Computed transverse speed of sound, Young's modulus and mean nearest-neighbour distance for crystals of space group I-4 that contain oxygen

Here are 17 crystals of space group I-4 that contain oxygen, each with its transverse speed of sound, Young's modulus and mean nearest-neighbour distance. The numbers come from calculations with PET-OMat-S, run in UPET 0.3.1.

| crystal | transverse speed of sound (km/s) | Young's modulus (GPa) | mean nearest-neighbour distance (Å) |
|---|---|---|---|
| Na4VO4 | 2.784 | 42.44 | 2.009 |
| LiMnAsO4 | 2.260 | 45.97 | 1.822 |
| Li4VO4 | 3.162 | 54.86 | 1.856 |
| Ba2WMoO8 | 2.058 | 60.00 | 1.968 |
| WMoPb2O8 | 1.776 | 61.70 | 1.947 |
| BaCaMo2O8 | 2.282 | 61.71 | 1.928 |
| VCu4O4 | 2.009 | 65.80 | 1.914 |
| BeSO4 | 4.027 | 83.62 | 1.507 |
| LiPbBO4 | 2.451 | 87.49 | 1.646 |
| BAsO4 | 3.550 | 102.13 | 1.521 |
| LiSnBO4 | 3.168 | 105.41 | 1.631 |
| VBi2AsO8 | 2.449 | 114.82 | 1.863 |
| ZnCdNi4O8 | 2.815 | 125.81 | 1.948 |
| YScV2O8 | 3.437 | 138.77 | 1.847 |
| LuV2BiO8 | 2.756 | 139.10 | 1.862 |
| BPO4 | 5.053 | 148.23 | 1.485 |
| LuYV2O8 | 3.144 | 150.88 | 1.853 |

The mean nearest-neighbour distance spans a range from 1.485 Å for BPO4 to 2.009 Å for Na4VO4. As a rule, the transverse speed of sound is lower where the mean nearest-neighbour distance is larger. Compare ZnCdNi4O8 with LiMnAsO4. The mean nearest-neighbour distance is 1.948 Å for ZnCdNi4O8 and 1.822 Å for LiMnAsO4. The transverse speed of sound is 2.815 km/s for ZnCdNi4O8 and 2.260 km/s for LiMnAsO4. So ZnCdNi4O8 has the larger mean nearest-neighbour distance but the higher transverse speed of sound.

A calculation does not prove that a crystal can be made. Some of the crystals here exist only on paper.